Crystals of space group R-3m: band gap and effective electron mass

We used VASP 6.6.1 with r2SCAN+D3(BJ) to calculate the band gap and effective electron mass of 6 crystals of space group R-3m. The table shows what came out. The geometries were relaxed first, using PBE, and then kept fixed for these calculations. Unlike the other columns, the mean atomic mass is taken from the formula and not from the calculations.

| crystal | band gap (eV) | mean atomic mass (u) | electron mass (mₑ) |
|---|---|---|---|
| CsAuF2 | 0.7 | 92.0 | 0.54 |
| Li4AgCl5 | 3.7 | 31.3 | 0.78 |
| CsAgF2 | 2.4 | 69.7 | 0.48 |
| Ga3AlN4 | 1.7 | 36.5 | 0.27 |
| CsCuF2 | 0.8 | 58.6 | 0.52 |
| CuAg3Br2Cl2 | 0.4 | 77.2 | 0.25 |

In general, the band gap goes down as the mean atomic mass goes up, although not in every case. CsAuF2 and CuAg3Br2Cl2 depart from this pattern. The mean atomic mass is higher for CsAuF2 (92.0 u) than for CuAg3Br2Cl2 (77.2 u), yet the band gap of CsAuF2, at 0.7 eV, is larger than the 0.4 eV found for CuAg3Br2Cl2.

In CsCuF2 0.8 eV, CsAgF2 2.4 eV, CsAuF2 0.7 eV, only one element is replaced, each time by the one below it in the same group, yet the band gap shows no steady trend. On average, the band gap is 2.2 eV for the 3 crystals that contain silver and 1.1 eV for the rest.